Calculated band gap and effective hole mass of crystals that contain aluminium

For 10 crystals that contain aluminium we compute the band gap and effective hole mass with mBJ in VASP. The table gives the values. A relaxation with LDA precedes these calculations and fixes the structures. The formula fixes the mean atomic mass, so this column is not a calculated result.

```
crystal             band gap (eV)  hole mass (mₑ)  mean atomic mass (u)
Al5SbAs2P2 (I-4m2)            1.5             0.4                  46.8
TaAlGe2O6 (Fm-3m)             2.9             0.5                  44.9
LiAlS2 (R-3m)                 3.5             0.7                  24.5
AlGaO3 (R3c)                  6.2             1.7                  28.9
Ca2TaAlO6 (P4/mmm)            3.0             1.4                  38.4
LiAlTe2 (R-3m)                0.6             0.4                  72.3
LiAlO2 (R-3m)                 8.7             2.1                  16.5
TaAlSn2O6 (P4/mmm)            1.7             0.4                  54.1
LiAlSe2 (R-3m)                2.3             0.5                  48.0
AlInO3 (R3c)                  4.6             3.1                  38.0
```

- Going down the group in the series LiAlO2 2.1 mₑ, LiAlS2 0.7 mₑ, LiAlSe2 0.5 mₑ, LiAlTe2 0.4 mₑ, we see the effective hole mass decrease step by step.
- The table shows a tendency for the effective hole mass to increase with the band gap.
- A case that does not fit is the comparison of LiAlS2 (band gap 3.5 eV, effective hole mass 0.7 mₑ) with Ca2TaAlO6 (band gap 3.0 eV, effective hole mass 1.4 mₑ), where the larger band gap is accompanied by a smaller effective hole mass.